Calculated volume per atom, band gap, refractive index and Poisson's ratio of crystals that contain nitrogen

Consider 17 crystals that contain nitrogen. For each of them, volume per atom, band gap, refractive index and Poisson's ratio were calculated with PBEsol, using VASP, and the results are collected in the table. Keep in mind that PBEsol usually gives band gaps smaller than those measured. As for making these crystals, the calculations leave the question open. Some of them exist only on paper.

| crystal | structure | volume per atom (Å³) | band gap (eV) | long-wavelength refractive index | Poisson's ratio |
|---|---|---|---|---|---|
| ScN | zinc blende | 14.24 | 2.3 | 2.6 | 0.3658 |
| ScInN2 | R3m | 14.83 | 1.3 | 2.7 | 0.3539 |
| ScInN2 | Pmn2_1 | 14.83 | 1.5 | 2.6 | 0.3536 |
| ScAlGa2N4 | P-42m | 11.84 | 2.5 | 2.5 | 0.3154 |
| ScAl2Ga3N6 | P-4m2 | 11.51 | 2.4 | 2.4 | 0.3126 |
| ZrSi4GeN8 | F-43m | 9.44 | 2.9 | 2.6 | 0.2774 |
| Si3Ge3N8 | C2 | 10.42 | 2.9 | 2.3 | 0.2734 |
| YScIn2N4 | Pmm2 | 12.67 | 1.4 | 3.1 | 0.2664 |
| AlGa2N3 | I-4m2 | 11.06 | 2.4 | 2.3 | 0.2603 |
| ScAlIn2N4 | P2/m | 11.21 | 0.9 | 2.9 | 0.2571 |
| Sc2AlGa3N6 | P2/m | 9.90 | 0.6 | 3.0 | 0.2503 |
| Al2InN3 | Immm | 9.84 | 2.5 | 2.5 | 0.2352 |
| LiNO3 | R-3c | 9.45 | 3.0 | 1.6 | 0.2313 |
| As3N5 | Imm2 | 11.36 | 1.0 | 2.7 | 0.2266 |
| ScAl2GaN4 | P2/m | 9.32 | 1.6 | 2.7 | 0.2183 |
| Ge2SiN4 | spinel | 9.39 | 1.6 | 2.5 | 0.1994 |
| B4PN3 | P-43m | 7.27 | 1.5 | 2.5 | 0.1471 |

Of all entries, ScN shows the highest Poisson's ratio (0.3658), while B4PN3 shows the lowest (0.1471). Next, set Poisson's ratio against volume per atom. On the whole, the crystals with a higher Poisson's ratio are those with a larger volume per atom. Against the tendency, ZrSi4GeN8 combines a higher Poisson's ratio than As3N5 (0.2774 against 0.2266) with a volume per atom that is smaller (9.44 Å³ against 11.36 Å³). If only the 9 crystals that contain scandium are taken, the mean Poisson's ratio is 0.2993. Without them it is 0.2313.